### The minimum direct gap and density of crystals that contain scandium from calculations

The table lists the minimum direct gap and density of 18 crystals that contain scandium. We calculate all values with PBE in VASP.

```json
[
  {"crystal": "ScBN2", "structure": "C2/m", "minimum direct gap (eV)": 0.2, "density (g/cm³)": 3.70},
  {"crystal": "ScGaInAs3", "structure": "P3m1", "minimum direct gap (eV)": 0.2, "density (g/cm³)": 4.58},
  {"crystal": "YSc6InN8", "structure": "C2/m", "minimum direct gap (eV)": 0.4, "density (g/cm³)": 5.00},
  {"crystal": "Sc2ZrS2N2", "structure": "P-6m2", "minimum direct gap (eV)": 0.8, "density (g/cm³)": 3.78},
  {"crystal": "YSc2Al3N6", "structure": "C2/m", "minimum direct gap (eV)": 0.8, "density (g/cm³)": 4.32},
  {"crystal": "SrScTaZnO6", "structure": "F-43m", "minimum direct gap (eV)": 0.9, "density (g/cm³)": 6.22},
  {"crystal": "Y2Sc2AlN5", "structure": "R3m", "minimum direct gap (eV)": 1.0, "density (g/cm³)": 4.97},
  {"crystal": "SrScCuS3", "structure": "Cmcm", "minimum direct gap (eV)": 1.1, "density (g/cm³)": 3.98},
  {"crystal": "Sc3AlB2N6", "structure": "Cm", "minimum direct gap (eV)": 1.6, "density (g/cm³)": 2.92},
  {"crystal": "Sc2AlInN4", "structure": "P-4m2", "minimum direct gap (eV)": 1.7, "density (g/cm³)": 4.29},
  {"crystal": "Sr2ScTaO6", "structure": "Pmm2", "minimum direct gap (eV)": 1.7, "density (g/cm³)": 6.03},
  {"crystal": "Sc2AlBiO6", "structure": "R32", "minimum direct gap (eV)": 1.7, "density (g/cm³)": 5.56},
  {"crystal": "ScZnInO4", "structure": "R3m", "minimum direct gap (eV)": 1.7, "density (g/cm³)": 5.24},
  {"crystal": "ScAlInN3", "structure": "Imm2", "minimum direct gap (eV)": 1.9, "density (g/cm³)": 5.71},
  {"crystal": "ScAlAg2O4", "structure": "P-3m1", "minimum direct gap (eV)": 2.2, "density (g/cm³)": 5.72},
  {"crystal": "Sc2Sn2O7", "structure": "Fd-3m", "minimum direct gap (eV)": 2.7, "density (g/cm³)": 5.47},
  {"crystal": "ScAl2InO6", "structure": "P-3m1", "minimum direct gap (eV)": 3.0, "density (g/cm³)": 4.70},
  {"crystal": "ScF3", "structure": "R-3c", "minimum direct gap (eV)": 6.1, "density (g/cm³)": 2.51}
]
```

We find no clear connection between the minimum direct gap and the density of these crystals.